The values in the table are computed ones: the formation energy, mean nearest-neighbour distance and band gap of 16 crystals of space group Amm2 that contain oxygen, from LDA runs in SIESTA. The mean atomic mass in the table is not a result of the calculations but follows directly from the formula.

```
crystal     formation energy (eV/atom)  mean atomic mass (u)  mean nearest-neighbour distance (Å)  band gap (eV)
BaSrRu2O6                        -2.22                    52                                2.095          0.000
NbWO5                            -2.84                    51                                1.892          0.000
TaNbO5                           -3.21                    51                                1.918          1.407
BaSrZr2O6                        -3.79                    50                                2.193          3.161
Zr3HfO8                          -4.04                    48                                2.070          3.958
MgZnSn4O10                       -2.08                    45                                2.023          1.260
VWO5                             -2.66                    45                                1.850          0.000
KTiSn2O6                         -2.07                    42                                1.994          0.000
WMo3O12                          -2.30                    41                                1.799          0.000
MgZn2CdO4                        -1.88                    41                                1.968          0.782
NbSb2AsO10                       -1.62                    41                                1.845          1.167
Zr3TiO8                          -3.87                    37                                2.009          2.697
KNbO3                            -3.00                    36                                2.092          1.585
Mg3CdO4                          -2.49                    31                                1.981          1.737
LiNbO3                           -2.86                    30                                1.878          2.179
Al4SiSnO10                       -3.01                    26                                1.820          3.636
```

- If we split the table into the 3 crystals that contain zirconium and the rest, the mean band gap comes out at 3.272 eV and 1.058 eV respectively.
- There is a tendency in the table: a larger band gap mostly comes with a lower formation energy.
- Compare MgZnSn4O10 with NbWO5. Although MgZnSn4O10 has a larger band gap (1.260 eV versus 0.000 eV), its formation energy is higher (-2.08 eV/atom versus -2.84 eV/atom).

As a rule, LDA underestimates band gaps compared with measurement.